Crystals of space group Amm2 compared by density and mean nearest-neighbour distance

Below are 13 crystals of space group Amm2 with their density and mean nearest-neighbour distance, all calculated with r2SCAN+rVV10 using the unnamed plane-wave code. Some of these crystals exist only on paper, and calculations like these do not show which can be made.

| crystal | density (g/cm³) | mean nearest-neighbour distance (Å) |
|---|---|---|
| ZrHf3O8 | 9.461 | 2.06 |
| Sr2NbBiO6 | 4.246 | 2.02 |
| Al2PN | 2.431 | 1.96 |
| AlBN2 | 2.565 | 1.55 |
| NbSn2BiO6 | 6.532 | 2.03 |
| ScTaPb2O6 | 8.969 | 2.04 |
| KLaRu2O6 | 6.538 | 2.07 |
| TaSn2BiO6 | 7.511 | 2.03 |
| Ga2PN | 4.252 | 1.98 |
| GaBPN | 3.321 | 1.79 |
| PbSnS2 | 6.544 | 2.64 |
| Ba2NbBiO6 | 6.718 | 2.14 |
| Ca2NbBiO6 | 3.849 | 2.00 |

Crystals with a larger mean nearest-neighbour distance mostly have a higher density. KLaRu2O6 breaks this tendency: its mean nearest-neighbour distance is larger than that of TaSn2BiO6 (2.07 Å against 2.03 Å), yet its density is lower (6.538 g/cm³ against 7.511 g/cm³). At 9.461 g/cm³, the density of ZrHf3O8 is the highest. At 2.431 g/cm³, that of Al2PN is the lowest. The density grows at every step along Ca2NbBiO6 3.849 g/cm³, Sr2NbBiO6 4.246 g/cm³, Ba2NbBiO6 6.718 g/cm³, where one element moves down its group. A near-equal mean nearest-neighbour distance (2.06 Å against 2.03 Å) does not give ZrHf3O8 and NbSn2BiO6 a similar density. It is 9.461 g/cm³ for ZrHf3O8 and 6.532 g/cm³ for NbSn2BiO6.